# Crystals of space group Imm2: lattice parameter b, minimum direct gap, lattice parameter c and mean nearest-neighbour distance

The following table collects the calculated lattice parameter b, minimum direct gap, lattice parameter c and mean nearest-neighbour distance of 7 crystals of space group Imm2. The calculations were carried out in GPAW at the PBEsol+D3 level.

```
crystal     b (Å)  minimum direct gap (eV)   c (Å)  mean nearest-neighbour distance (Å)
GaIn2AsP2  12.216                     0.61  5.7859                               2.4334
In2BAsP2   11.452                     0.67  5.6037                               2.1763
GaIn2P3    12.105                     0.90  5.7197                               2.4192
LiSe2ClO2   8.339                     0.96  5.8878                               1.8364
AlIn2AsP2  12.194                     1.11  5.7713                               2.4264
AlGa2As2P  11.860                     1.35  5.5812                               2.3949
LiS2ClO2    8.188                     2.15  5.6510                               1.7551
```

The lattice parameter b ranges from 8.188 Å for LiS2ClO2 to 12.216 Å for GaIn2AsP2. Without exception, the order of the crystals by lattice parameter b is identical to their order by mean nearest-neighbour distance. The mean lattice parameter b is 11.992 Å over the 4 crystals that contain indium and 9.462 Å over the remaining ones.

The calculations do not show which of these crystals can actually be prepared. Some have been described only theoretically.